Calculated values of the ionisation energy, minimum direct gap and electron affinity for 11 films that contain tin are collected in the table. The calculations used HSE06 in VASP. Structures were not relaxed with the method used here but earlier, with PBE.

| crystal | crystal structure | film | ionisation energy (eV) | minimum direct gap (eV) | electron affinity (eV) |
|---|---|---|---|---|---|
| PbSnS2(10-10) | R-3m | 7.3 Å | 5.395 | 1.4 | 4.1 |
| SnSe(001) | rock salt | 12.1 Å | 4.387 | 0.8 | 3.5 |
| GeSnO4(010) | Cmmm | 13.3 Å | 8.584 | 2.3 | 6.4 |
| SnPbSeS(11-20) | R3m | 6.4 Å | 4.647 | 1.2 | 3.8 |
| Rb2SnF6(10-10) | P-3m1 | 10.7 Å | 9.143 | 7.6 | 1.6 |
| Ge2SnTe2Se(11-20) | P3m1 | 4.2 Å | 5.117 | 1.4 | 3.8 |
| Si3Sn(11-20) | R3m | 10.2 Å, H-capped | 4.979 | 1.6 | 3.4 |
| TiSnS4(110) | Imma | 5.1 Å | 6.662 | 1.8 | 4.9 |
| Sn3N4(0001) | P6_3/m | 8.7 Å | 6.396 | 0.9 | 5.5 |
| SiGeSn2(11-20) | R3m | 8.7 Å, H-capped | 4.962 | 1.7 | 3.4 |
| SnPbSe2(100) | P4/nmm | 6.5 Å | 4.726 | 1.4 | 3.9 |

Rb2SnF6(10-10) has the largest minimum direct gap in the table, 7.6 eV, and SnSe(001) the smallest, 0.8 eV. A higher ionisation energy mostly goes with a larger minimum direct gap in this table.

The tendency does not hold for Sn3N4(0001) and SiGeSn2(11-20): Sn3N4(0001) has the higher ionisation energy, 6.396 eV against 4.962 eV, but a smaller minimum direct gap, 0.9 eV against 1.7 eV. Another case to look at is PbSnS2(10-10) compared with Si3Sn(11-20). Although PbSnS2(10-10) has the higher ionisation energy of the two, at 5.395 eV against 4.979 eV, its minimum direct gap is smaller: 1.4 eV for PbSnS2(10-10), 1.6 eV for Si3Sn(11-20).